This table collects calculated effective electron mass, volume per atom and effective hole mass for 10 crystals that contain aluminium. The calculations used WC and were carried out in SIESTA 5.4.2.

| crystal | structure | electron mass (mₑ) | volume per atom (Å³) | hole mass (mₑ) |
|---|---|---|---|---|
| Al2CuAuSe4 | I-4 | 0.09 | 23.1 | 0.31 |
| YAl3N4 | Pm-3m | 0.33 | 10.4 | 0.40 |
| TaNbAl2O8 | Cm | 1.43 | 11.9 | 2.73 |
| AlGa2As2P | P3m1 | 0.06 | 22.3 | 0.14 |
| Y2ScAlO6 | C2/m | 0.92 | 11.2 | 1.03 |
| AlGaIn2O6 | P-6m2 | 0.22 | 11.4 | 1.74 |
| Al6AsP5 | C222 | 0.31 | 21.2 | 0.31 |
| ScAlGaBiO6 | R3 | 0.65 | 11.0 | 1.64 |
| GaAlAs2 | Cm | 0.07 | 23.2 | 0.15 |
| Sc5AlN6 | P-6m2 | 0.42 | 12.7 | 0.35 |

In general, a larger effective hole mass goes with a smaller volume per atom in this table. Compare TaNbAl2O8 and YAl3N4: the effective hole mass is 2.73 mₑ for TaNbAl2O8 and 0.40 mₑ for YAl3N4, so TaNbAl2O8 has the larger effective hole mass. Its volume per atom is nevertheless larger, at 11.9 Å³ against 10.4 Å³. Crystals that contain arsenic, 3 in total, average 22.2 Å³ in volume per atom, compared with 13.1 Å³ for the remaining ones. Of the crystals in the table, GaAlAs2 has the largest volume per atom, at 23.2 Å³, and YAl3N4 has the smallest volume per atom, at 10.4 Å³.